**Table of degree of spin polarisation near the Fermi level, maximum atomic spin moment and minimum optical phonon frequency for crystals of space group I4/mmm that contain platinum**

For 7 crystals of space group I4/mmm that contain platinum, degree of spin polarisation near the Fermi level, maximum atomic spin moment and minimum optical phonon frequency were computed with r2SCAN, using the unnamed code, and are collected below.

```json
[
  {"crystal": "Fe2PdPt5", "degree of spin polarisation (%)": 30.9, "max. spin moment of an atom (μB)": 3.57, "min. optical phonon at Γ (cm⁻¹)": 46.5},
  {"crystal": "Fe2CoPt5", "degree of spin polarisation (%)": 20.0, "max. spin moment of an atom (μB)": 3.49, "min. optical phonon at Γ (cm⁻¹)": 58.1},
  {"crystal": "Fe2NiPt5", "degree of spin polarisation (%)": 39.2, "max. spin moment of an atom (μB)": 3.54, "min. optical phonon at Γ (cm⁻¹)": 58.8},
  {"crystal": "MnFe2Pt5", "degree of spin polarisation (%)": 28.4, "max. spin moment of an atom (μB)": 4.08, "min. optical phonon at Γ (cm⁻¹)": 64.8},
  {"crystal": "MnCo5Pt2", "degree of spin polarisation (%)": 46.7, "max. spin moment of an atom (μB)": 3.74, "min. optical phonon at Γ (cm⁻¹)": 80.0},
  {"crystal": "FePt2", "degree of spin polarisation (%)": 42.2, "max. spin moment of an atom (μB)": 3.33, "min. optical phonon at Γ (cm⁻¹)": 82.4},
  {"crystal": "Ni2Pt", "degree of spin polarisation (%)": 69.0, "max. spin moment of an atom (μB)": 0.87, "min. optical phonon at Γ (cm⁻¹)": 133.7}
]
```

There is a general tendency for a higher degree of spin polarisation near the Fermi level to come with a higher minimum optical phonon frequency. An exception is Fe2PdPt5 against Fe2CoPt5. Its degree of spin polarisation near the Fermi level is higher (30.9 % against 20.0 %), yet its minimum optical phonon frequency is lower (46.5 cm⁻¹ against 58.1 cm⁻¹). Range of minimum optical phonon frequency: from 46.5 cm⁻¹ for Fe2PdPt5 up to 133.7 cm⁻¹ for Ni2Pt.